Computed maximum atomic spin moment and density of states near the Fermi level for point defects in crystals that contain barium

Here are 13 point defects in crystals that contain barium, each with its maximum atomic spin moment and density of states near the Fermi level as calculated using PBEsol in VASP 6.6.1.

```
crystal      crystal structure                                      defect  max. spin moment of an atom (μB)  DOS within 0.4 eV of the Fermi level (states/eV per atom)
Ba2NbFeO6               P4/mmm           Ar interstitial, cell of 31 atoms                               3.3                                                        0.2
Ba2CoWO6                 Fm-3m                  Sb-doped, cell of 40 atoms                               2.4                                                        0.3
BaFeO3                P6_3/mmc                   S-doped, cell of 30 atoms                               3.5                                                        0.3
BaFe2PbO6               P4/mmm                                     16.7% F                               2.8                                                        0.3
Ba2Mn3As2O2              I-4m2                  Ge-doped, cell of 36 atoms                               3.9                                                        0.4
BaCoO3                P6_3/mmc                 O vacancy, cell of 29 atoms                               0.9                                                        0.5
BaMn2As2                I4/mmm                As vacancy, cell of 24 atoms                               3.4                                                        0.5
BaTi2As2O               P4/mmm                  Mn-doped, cell of 24 atoms                               2.8                                                        0.6
BaAl9Fe2                P6/mmm  Al vacancy (2-fold site), cell of 23 atoms                               1.1                                                        0.6
BaYCo2O5                P4/mmm                Ba vacancy, cell of 35 atoms                               1.0                                                        0.7
BaMn2P2                 I4/mmm                  As-doped, cell of 25 atoms                               1.5                                                        0.7
BaTi2Sb2S               P4/mmm                Ti vacancy, cell of 23 atoms                               0.7                                                        0.8
BaFe2As2                I4/mmm                Fe vacancy, cell of 24 atoms                               0.5                                                        0.8
```

Where the density of states near the Fermi level is higher, the maximum atomic spin moment is usually smaller. One pair that breaks the pattern is the As vacancy in BaMn2As2 and Sb-doped Ba2CoWO6. Although the As vacancy in BaMn2As2 has a higher density of states near the Fermi level (0.5 states/eV per atom, compared with 0.3 states/eV per atom for Sb-doped Ba2CoWO6), its maximum atomic spin moment is larger (3.4 μB, compared with 2.4 μB). The maximum atomic spin moment spans the range from 0.5 μB for the Fe vacancy in BaFe2As2 to 3.9 μB for Ge-doped Ba2Mn3As2O2.